The table below lists the outward shift of the neighbours and maximum shift of a host atom of 10 point defects in crystals that contain tellurium, calculated with rev-vdW-DF2 in VASP.

```
crystal     crystal structure                                                                          defect  mean outward shift of neighbours (Å)  max. shift of a host atom (Å)
ScGe2SbTe5               P3m1                                     Te vacancy (next to 6 Ge), cell of 35 atoms                                 -0.10                          0.183
PdPtTe4                P2_1/c                                             Te-on-Pt antisite, cell of 24 atoms                                  0.25                          0.262
MoTeSe                  P-6m2  Se-on-Te antisite, −0.75% biaxial strain in the (0001) plane, cell of 24 atoms                                 -0.03                          0.033
WMoTe2S2                 P3m1                                W-on-S antisite (next to 3 Mo), cell of 24 atoms                                 -0.13                          0.143
ZrHfTeSe3                P3m1                                                    Hf vacancy, cell of 23 atoms                                  0.08                          0.392
TiMoTe2Se2               P3m1                                             Se-on-Mo antisite, cell of 24 atoms                                  0.18                          0.241
NiTe2               CdI2 type                                                    Ni vacancy, cell of 26 atoms                                  0.13                          0.131
WMoTe2Se2                P3m1                                      Te vacancy (site 3 of 4), cell of 35 atoms                                 -0.21                          0.248
TiMoTe4                 P-6m2                                                    Mo vacancy, cell of 23 atoms                                 -0.06                          0.071
TaWTeS3                  P3m1                                       S vacancy (site 2 of 3), cell of 23 atoms                                 -0.06                          0.073
```

The maximum shift of a host atom ranges from 0.033 Å for the Se-on-Te antisite in MoTeSe up to 0.392 Å for the Hf vacancy in ZrHfTeSe3. There is no clear tendency between outward shift of the neighbours and maximum shift of a host atom among these crystals.